In this section we turn to 12 crystals that contain selenium, whose maximum zone-centre phonon frequency without LO shift and elastic constant C44 were calculated with PBE+D3 using SIESTA and are set out in the table below.

| crystal | structure | max. phonon at Γ, no LO shift (cm⁻¹) | C44 (GPa) |
|---|---|---|---|
| BiSbTe2Se | R3m | 169.99 | 35.01 |
| Zn4TeSe3 | P-43m | 217.16 | 32.97 |
| Sb2TeSeS | R3m | 227.57 | 27.96 |
| Ba3Se2S | P-6m2 | 246.42 | 26.16 |
| Mg4TeSe3 | P-43m | 328.74 | 20.68 |
| Zn2TeSe | P3m1 | 213.28 | 17.47 |
| Na2Ag2TeSe | P4mm | 195.59 | 16.32 |
| MgZnSe2 | R3m | 312.75 | 15.62 |
| GaInSe2 | R3m | 267.92 | 9.93 |
| CdSe | wurtzite | 191.30 | 9.88 |
| K2Ag2TeSe | P4mm | 136.34 | 8.33 |
| Li2Ag2TeSe | P4mm | 309.60 | 7.45 |

If one sets the maximum zone-centre phonon frequency without LO shift against the elastic constant C44, no consistent pattern emerges for these crystals. Grouping the crystals shows a mean elastic constant C44 of 10.70 GPa for the 3 that contain silver, set against 21.74 GPa for all the others.